We ran PET-OMat-S calculations in UPET for 11 antimony-doped crystals, and the table gives their change in volume per atom, distance to the site's neighbours and substitution energy.

| crystal | crystal structure | defect | change in volume (%) | mean distance to neighbours (Å) | substitution energy (eV) |
|---|---|---|---|---|---|
| Sr2SeS | P4/mmm | Sb-doped, cell of 32 atoms | 1.99 | 3.1692 | 3.369 |
| Cu3Sn | P6_3/mmc | Sb-doped, cell of 24 atoms | 0.54 | 2.7958 | 0.261 |
| TiPt6Si2 | P-6 | Sb-doped, cell of 27 atoms | 2.80 | 2.7753 | 1.177 |
| WSi2 | I4/mmm | Sb-doped, cell of 27 atoms | 2.66 | 2.7172 | 2.584 |
| Si3GeSn | R3m | Sb-doped, cell of 30 atoms | 2.31 | 2.6801 | 0.555 |
| ZnTe | zinc blende | Sb-doped, cell of 32 atoms | 0.15 | 2.5896 | 1.238 |
| CdAg2SiS4 | Pmn2_1 | Sb-doped, cell of 32 atoms | 3.18 | 2.5046 | 2.308 |
| Si3Ge2SnC2 | P3m1 | Sb-doped, cell of 32 atoms | 0.53 | 2.2163 | 1.211 |
| La2CuO4 | I4/mmm | Sb-doped, cell of 35 atoms | 2.28 | 2.1241 | −0.668 |
| Si2GeN4 | Cc | Sb-doped, cell of 28 atoms | 2.48 | 1.9900 | 3.211 |
| CdSnF6 | R-3 | Sb-doped, cell of 32 atoms | 0.55 | 1.9821 | 1.306 |

The change in volume per atom ranges from 0.15 % for Sb-doped ZnTe up to 3.18 % for Sb-doped CdAg2SiS4. Sorting the crystals by change in volume per atom leaves the substitution energies without a clear trend. Of the crystals in the table, 4 contain tin. Their mean change in volume per atom is 0.98 %, and that of the others is 2.22 %. We treat the defects as neutral, with energies for atoms exchanged with the pure elements.